Here are 12 lead-doped crystals that contain nitrogen. The substitution energy, maximum gap near the Fermi level and change in volume per atom in each row come from PBEsol calculations run in Quantum ESPRESSO.

```
crystal     crystal structure                      defect  substitution energy (eV)  max. gap near the Fermi level (eV)  change in volume (%)
YSc2N3                   Pmmm  Pb-doped, cell of 24 atoms                      6.10                                 0.4                -0.430
Sc3InN4                  R-3m  Pb-doped, cell of 32 atoms                      2.36                                 0.4                 0.795
ScInN2                 P4/mmm  Pb-doped, cell of 32 atoms                      6.57                                 0.4                 2.560
YGaN2                   P-4m2  Pb-doped, cell of 32 atoms                      4.45                                 0.5                 0.376
Li3N                   P6/mmm  Pb-doped, cell of 32 atoms                      2.15                                 0.7                 2.275
YAlIn2N4                   Pm  Pb-doped, cell of 32 atoms                      4.91                                 0.7                 0.533
Al2Ga3InN6                 Pm  Pb-doped, cell of 24 atoms                      5.64                                 0.7                 5.445
Sc3In2N5                 C2/m  Pb-doped, cell of 30 atoms                      2.46                                 0.9                 1.776
Sc2InN3                  Immm  Pb-doped, cell of 30 atoms                      7.13                                 1.0                 2.789
GaN                  wurtzite  Pb-doped, cell of 36 atoms                      4.24                                 1.0                 3.255
AlGa2N3                Cmc2_1  Pb-doped, cell of 24 atoms                      6.24                                 1.4                 5.745
ScAlGa2N4               P-42m  Pb-doped, cell of 32 atoms                      3.59                                 1.4                 3.436
```

The change in volume per atom ranges from -0.430 % for Pb-doped YSc2N3 up to 5.745 % for Pb-doped AlGa2N3. Crystals with a larger maximum gap near the Fermi level mostly have a larger change in volume per atom too. Pb-doped ScInN2 and Pb-doped YAlIn2N4 are one counterexample. The maximum gap near the Fermi level of Pb-doped YAlIn2N4 (0.7 eV) is larger than that of Pb-doped ScInN2 (0.4 eV), but the change in volume per atom of Pb-doped YAlIn2N4 (0.533 %) is smaller than that of Pb-doped ScInN2 (2.560 %). Split the table: 3 crystals contain yttrium. Their mean change in volume per atom is 0.160 %, against 3.120 % for the rest.

The defects are neutral, and their energies are for atoms exchanged with the pure elements.